For 11 crystals of space group P-3m1, elastic constant C13, Debye temperature, minimum optical phonon frequency and shear modulus were computed using SevenNet-0 in SevenNet, and the results are collected below.

```
crystal,C13 (GPa),elastic Debye temperature (K),min. optical phonon at Γ (cm⁻¹),shear modulus (GPa)
Ba3SeO2,39,229,45.1,23
MnCr2As3,46,295,52.7,33
CrW2MoN4,227,376,-138.6,69
Ba3CdSb2O9,70,399,40.6,59
Sr3Hf2TaO9,122,430,-53.9,73
Sc3C2I,45,449,68.0,57
Hf6C5N,174,474,59.9,140
Ba3Ti2SnO9,88,536,-106.5,94
HfTi2N3,225,568,119.4,117
Sc3C2Cl,56,572,113.5,66
TiNb2C3,215,658,99.2,131
```

The shear modulus ranges from 23 GPa for Ba3SeO2 to 140 GPa for Hf6C5N. Broadly, where the shear modulus is higher, the elastic constant C13 is higher too. Hf6C5N and CrW2MoN4 go against this: Hf6C5N has the higher shear modulus (140 GPa against 69 GPa), yet its elastic constant C13 is lower, 174 GPa against 227 GPa. Averaged over the 3 crystals that contain titanium, the shear modulus is 114 GPa, against 65 GPa for the rest.

In the phonon table, a negative frequency stands for an imaginary one. Any such entry means the structure is not stable in this form.